For 11 tin-doped crystals that contain nitrogen I calculated the density of states near the Fermi level and substitution energy with r2SCAN, using VASP, and collected the results below.

| crystal | crystal structure | defect | DOS within 0.4 eV of the Fermi level (states/eV per atom) | substitution energy (eV) |
|---|---|---|---|---|
| HfTiN2 | P4/mmm | Sn-doped, cell of 32 atoms | 0.368 | 6.5 |
| ZrHf2Ti2N5 | C2/m | Sn-doped, cell of 30 atoms | 0.328 | 6.4 |
| Hf3Ti3C2N4 | Cm | Sn-doped, cell of 36 atoms | 0.288 | 6.2 |
| TaNb5N6 | Cm | Sn-doped, cell of 36 atoms | 0.229 | 5.5 |
| Al2Ga4PN5 | P3m1 | Sn-doped, cell of 48 atoms | 0.061 | 4.8 |
| WMo3N4 | Cm | Sn-doped, cell of 32 atoms | 0.352 | 4.1 |
| Zr2TaNb5N5 | Pmm2 | Sn-doped, cell of 26 atoms | 0.537 | 4.0 |
| Hf4CN2 | I-4m2 | Sn-doped, cell of 35 atoms | 0.399 | 4.0 |
| TaMoN2 | P-6 | Sn-doped, cell of 36 atoms | 0.448 | 3.3 |
| Zr2N | P4_2/mnm | Sn-doped, cell of 24 atoms | 0.469 | 3.0 |
| Ti2GaN | P6_3/mmc | Sn-doped, cell of 32 atoms | 0.428 | 0.5 |

- On the whole, density of states near the Fermi level goes down as substitution energy goes up: where the substitution energy is higher, the density of states near the Fermi level tends to be lower.
- Compare Sn-doped HfTiN2 and Sn-doped Al2Ga4PN5: Sn-doped HfTiN2 has a substitution energy of 6.5 eV and Sn-doped Al2Ga4PN5 one of 4.8 eV, so Sn-doped HfTiN2 has the higher substitution energy. Its density of states near the Fermi level is higher, though: 0.368 states/eV per atom for Sn-doped HfTiN2, 0.061 states/eV per atom for Sn-doped Al2Ga4PN5.
- 3 of the crystals contain zirconium. Their density of states near the Fermi level averages 0.445 states/eV per atom, while the others come to 0.322 states/eV per atom.
- The density of states near the Fermi level runs from 0.061 states/eV per atom for Sn-doped Al2Ga4PN5 up to 0.537 states/eV per atom for Sn-doped Zr2TaNb5N5.

The defects are neutral, and their energies refer to atoms exchanged with the pure elements.